The following table holds calculated maximum gap near the Fermi level, distance to the site's neighbours and change in volume per atom for 8 point defects in crystals that contain tantalum. We run all calculations with HSE06 in the unnamed code.

\begin{tabular}{lrrrrr}
\hline
crystal & crystal structure & defect & max. gap near the Fermi level (eV) & mean distance to neighbours (Å) & change in volume (\%) \\
\hline
ScTaO4 & P2/c & Re-doped, cell of 24 atoms & 2.0 & 1.9683 & -0.320 \\
TaNO & P2\_1/c & 12.5\% P & 2.2 & 2.3554 & 5.829 \\
Ta2O5 & Pmmn & 25\% Sb & 3.1 & 1.9726 & -0.740 \\
MgTa2O6 & P4\_2/mnm & S-doped, cell of 36 atoms & 3.2 & 2.3235 & 3.365 \\
LiTaO3 & R3c & Cu-doped, cell of 70 atoms & 3.3 & 2.4020 & 0.528 \\
TaGaO4 & P2/c & 6.25\% S & 3.5 & 2.3071 & 4.723 \\
CaTa4O11 & P6\_322 & S-doped, cell of 32 atoms & 3.7 & 2.4463 & 2.014 \\
Sr2TaAlO6 & Fm-3m & 16.7\% S & 5.2 & 2.5459 & 29.645 \\
\hline
\end{tabular}

At the top of the range for maximum gap near the Fermi level stands Sr2TaAlO6 with 16.7% S with 5.2 eV. At the bottom stands Re-doped ScTaO4 with 2.0 eV. The table shows a tendency for maximum gap near the Fermi level and distance to the site's neighbours to rise together. One departure is seen for TaGaO4 with 6.25% S, whose maximum gap near the Fermi level of 3.5 eV is larger than the 2.2 eV of TaNO with 12.5% P, while its distance to the site's neighbours of 2.3071 Å is smaller than the 2.3554 Å of TaNO with 12.5% P.